The table lists the Debye temperature, linear thermal expansion coefficient at 300 K and density of 13 crystals that contain rubidium, calculated with PET-OMAD-S in UPET.

| crystal | structure | elastic Debye temperature (K) | linear thermal expansion at 300 K (×10⁻⁶/K) | density (g/cm³) |
|---|---|---|---|---|
| RbTlO2 | R-3m | 249.0 | 16.09 | 8.04 |
| RbAuTe | P6_3/mmc | 157.0 | 20.39 | 6.87 |
| RbLuS2 | R-3m | 233.8 | 19.47 | 5.30 |
| Cs3RbF4 | Pm-3m | 180.8 | 37.52 | 4.58 |
| Cs2RbI3 | P-3m1 | 124.4 | 44.94 | 4.58 |
| CsRbF2 | P4/mmm | 195.1 | 41.20 | 4.37 |
| RbYS2 | R-3m | 298.9 | 16.99 | 3.75 |
| CsRb3Br4 | Pm-3m | 131.4 | 40.52 | 3.51 |
| Rb4Br3Cl | Pm-3m | 146.5 | 42.92 | 3.29 |
| Rb3KBr4 | Pm-3m | 144.9 | 43.32 | 3.28 |
| RbK3Br4 | Pm-3m | 159.8 | 41.11 | 2.97 |
| RbK3F4 | Pm-3m | 290.9 | 33.64 | 2.94 |
| RbK3Cl4 | Pm-3m | 213.8 | 40.29 | 2.26 |

The linear thermal expansion coefficient at 300 K is largest for Cs2RbI3 and smallest for RbTlO2. There is a tendency for the Debye temperature to be lower where the linear thermal expansion coefficient at 300 K is larger. CsRbF2 and RbAuTe run against this tendency. CsRbF2 has the larger linear thermal expansion coefficient at 300 K of the two (41.20 ×10⁻⁶/K against 20.39 ×10⁻⁶/K), yet its Debye temperature is higher (195.1 K against 157.0 K). The linear thermal expansion coefficient at 300 K is almost equal for CsRb3Br4 (40.52 ×10⁻⁶/K) and RbK3Cl4 (40.29 ×10⁻⁶/K), whereas the Debye temperature is 131.4 K and 213.8 K, respectively. The linear thermal expansion coefficient at 300 K increases steadily along the series RbK3F4 33.64 ×10⁻⁶/K, RbK3Cl4 40.29 ×10⁻⁶/K, RbK3Br4 41.11 ×10⁻⁶/K, in which a single element moves down its group.